The table below lists the elastic constant C33, estimated Vickers hardness and maximum zone-centre phonon frequency without LO shift of 17 crystals of space group R3m, all calculated with PET-MAD-S 1.6 in UPET 0.3.1.

```
crystal      C33 (GPa)  estimated Vickers hardness (GPa)  max. phonon at Γ, no LO shift (cm⁻¹)
GaB4N5           868.4                             36.40                                  1247
AlInB2P4         251.6                              8.17                                   748
Si6GeSn          152.7                              6.82                                   478
Al3In2AsP4       141.0                              5.64                                   467
Al3Ga2AsP4       158.5                              6.98                                   465
Al2GaIn2P5       146.8                              5.89                                   453
Al7As6P          140.8                              6.12                                   441
Al4As3P          143.1                              6.22                                   440
Al4SbAsP2        142.4                              5.75                                   435
Al2GaIn2As5      123.5                              4.94                                   375
GaIn6P7          126.9                              4.77                                   361
Ga5Sb3P2         124.6                              5.26                                   358
In5As2P3         112.6                              4.13                                   329
Al2GaIn2Sb5       91.5                              3.54                                   317
AlGaIn2Sb4        87.0                              3.48                                   310
Ga3In2Sb5         92.0                              3.77                                   215
In5Sb4As          85.9                              3.29                                   210
```

In this set, In5Sb4As has the lowest estimated Vickers hardness, at 3.29 GPa, and GaB4N5 the highest estimated Vickers hardness, at 36.40 GPa. A higher elastic constant C33 tends to go with a higher estimated Vickers hardness, although not in every case. This does not hold for Al4SbAsP2 and Al7As6P. The elastic constant C33 of Al4SbAsP2 is higher (142.4 GPa against 140.8 GPa), but its estimated Vickers hardness of 5.75 GPa is lower than the 6.12 GPa of Al7As6P. Bear in mind that such calculations cannot tell us whether each of these crystals can be made, and some exist only on paper.